### A table of crystals that contain strontium with their effective hole mass, birefringence and elastic constant C11

We consider 6 crystals that contain strontium. Their effective hole mass, birefringence and elastic constant C11, given in the table, are results of PBEsol calculations carried out in VASP 6.6.1.

| crystal | structure | hole mass (mₑ) | birefringence, extraordinary less ordinary index | C11 (GPa) |
|---|---|---|---|---|
| SrSb2O6 | P-31m | 3.6 | -0.182 | 226.48 |
| SrPtTeO6 | P312 | 2.7 | -0.442 | 218.43 |
| SrMgGe | half-Heusler | 1.9 | 0.000 | 86.09 |
| Sr3ZrTi2O9 | P-3m1 | 1.2 | -0.004 | 312.18 |
| Sr2MgS3 | P-3m1 | 0.5 | 0.012 | 96.97 |
| SrSe | rock salt | 0.4 | 0.000 | 106.93 |

In most cases, the crystals whose effective hole mass is larger are those whose birefringence is lower. Consider, as a counterexample, SrSb2O6 and SrPtTeO6. The effective hole mass is 3.6 mₑ for SrSb2O6 and 2.7 mₑ for SrPtTeO6, whereas the birefringence is -0.182 and -0.442, so the birefringence of SrSb2O6 is higher despite its larger effective hole mass. The mean effective hole mass is 2.5 mₑ among the 3 crystals that contain oxygen and 0.9 mₑ among the rest.